Here we turn to 9 crystals that contain antimony. Their bulk modulus and formation energy, as listed in the table, come from calculations with PBE performed in GPAW 26.7.0. The mean atomic mass is not a calculated result. It follows directly from the chemical formula.

| crystal | structure | bulk modulus (GPa) | formation energy (eV/atom) | mean atomic mass (u) |
|---|---|---|---|---|
| In3Sb2As | I-4m2 | 41 | −0.15 | 110.48 |
| AlGaBiSb | R3m | 41 | −0.06 | 106.86 |
| In3SbAs2 | Imm2 | 45 | −0.20 | 102.68 |
| Al3BiSb2 | I-4m2 | 46 | −0.09 | 88.91 |
| AlGa2Sb2As | P3m1 | 51 | −0.21 | 80.81 |
| Al3Sb2As | P3m1 | 54 | −0.25 | 66.56 |
| AlBSbAs | Pmm2 | 74 | 0.16 | 58.62 |
| Mg2CdSbCl3 | P4/mmm | 42 | −1.03 | 55.59 |
| Al2SbP | P-4m2 | 63 | −0.34 | 51.67 |

The table shows a general tendency for the bulk modulus to decrease with increasing mean atomic mass, even if individual crystals depart from it. A comparison of AlGa2Sb2As with Mg2CdSbCl3 runs the other way. With 80.81 u against 55.59 u, the mean atomic mass of AlGa2Sb2As is higher, while its bulk modulus, 51 GPa against 42 GPa, is higher. Of the crystals listed, 6 contain aluminium. Their mean bulk modulus is 55 GPa, against 43 GPa for the remainder.